Below are electron affinity and net spin moment per atom for 6 films with (010) faces that contain oxygen. The values were computed with r2SCAN, using VASP 6.6.1.

```
crystal         crystal structure    film  electron affinity (eV)  net moment per atom (μB)
Sr2FeO3(010)                 Immm   7.6 Å                     1.7                      0.67
Nb2Cu3O8(010)                 P-1  14.4 Å                     3.3                      0.23
V2Mn2O7(010)                 C2/m   4.3 Å                     4.0                      0.91
HfVO4(010)                   Cmmm   6.6 Å                     5.2                      0.17
CrIn2TeO8(010)               Cmmm   3.4 Å                     6.2                      0.17
NbNiO4(010)                  P2/c  10.9 Å                     8.0                      0.17
```

As a tendency, net spin moment per atom is smaller in crystals whose electron affinity is larger. V2Mn2O7(010) and Sr2FeO3(010) depart from this. The electron affinity of V2Mn2O7(010) is larger (4.0 eV against 1.7 eV), but its net spin moment per atom is larger (0.91 μB against 0.67 μB).